### Crystals of the NiAs type: volume per atom and lattice parameter c

Calculations with PW91 in VASP give the volume per atom and lattice parameter c of the 12 crystals of the NiAs type shown in the table.

| crystal | volume per atom (Å³) | c (Å) |
|---|---|---|
| GaAs | 19.888 | 6.4794 |
| NbCu | 16.787 | 4.7215 |
| NbRh | 18.241 | 5.4184 |
| NbPt | 19.470 | 5.3860 |
| SiGe | 18.582 | 5.8533 |
| WP | 14.702 | 6.4730 |
| WN | 10.238 | 5.8125 |
| MoN | 10.089 | 5.6879 |
| SiC | 8.509 | 4.7562 |
| AlN | 8.607 | 4.8792 |
| ScSe | 20.818 | 6.6676 |
| ScTe | 25.792 | 6.9583 |

A larger volume per atom mostly goes with a larger lattice parameter c in this table. The trend does not hold for every pair. NbPt has the larger volume per atom (19.470 Å³ against 14.702 Å³), yet its lattice parameter c is smaller than that of WP (5.3860 Å against 6.4730 Å). Another counterexample follows from the values for NbCu and MoN. The volume per atom is 16.787 Å³ for NbCu and 10.089 Å³ for MoN, and the lattice parameter c is 4.7215 Å for NbCu and 5.6879 Å for MoN, so NbCu has the larger volume per atom but its lattice parameter c is smaller. At one end of the lattice parameter c range stands ScTe with 6.9583 Å. At the other end stands NbCu with 4.7215 Å.